The following table contains defect formation energy, gap between filled and empty levels and maximum shift of a host atom for 8 manganese vacancies. The values were calculated with VASP 6.6.1 at the PBEsol level.

| crystal | crystal structure | defect | defect formation energy (eV) | gap between filled and empty levels (eV) | max. shift of a host atom (Å) |
|---|---|---|---|---|---|
| ZrMnF6 | Fm-3m | Mn vacancy, cell of 31 atoms | 5.2 | 0.000 | 0.12 |
| NaMnSb | P4/nmm | Mn vacancy, cell of 23 atoms | 0.8 | 0.000 | 0.14 |
| MgMn3Te4 | P-4m2 | Mn vacancy (site 1 of 2), cell of 31 atoms | 1.1 | 0.000 | 0.16 |
| BaMnO3 | P6_3mc | Mn vacancy, cell of 29 atoms | 5.0 | 0.000 | 0.32 |
| LiMnRhO4 | Imma | Mn vacancy, cell of 27 atoms | 5.7 | 0.041 | 0.35 |
| TiMnO3 | R3c | Mn vacancy, cell of 39 atoms | 0.9 | 0.143 | 0.21 |
| LiMnO2 | Fddd | Mn vacancy, cell of 31 atoms | 2.0 | 0.291 | 0.43 |
| MnH2O2 | – | Mn vacancy, sheet, cell of 34 atoms | -0.6 | 0.489 | 1.26 |

The gap between filled and empty levels is mostly larger where the maximum shift of a host atom is larger. An exception is formed by the Mn vacancy in BaMnO3 and the Mn vacancy in TiMnO3: the maximum shift of a host atom of the Mn vacancy in BaMnO3 (0.32 Å) is larger than that of the Mn vacancy in TiMnO3 (0.21 Å), yet its gap between filled and empty levels (0.000 eV) is smaller than that of the Mn vacancy in TiMnO3 (0.143 eV). Averaged over the 5 crystals that contain oxygen, the gap between filled and empty levels is 0.193 eV. For the other crystals the average is 0.000 eV.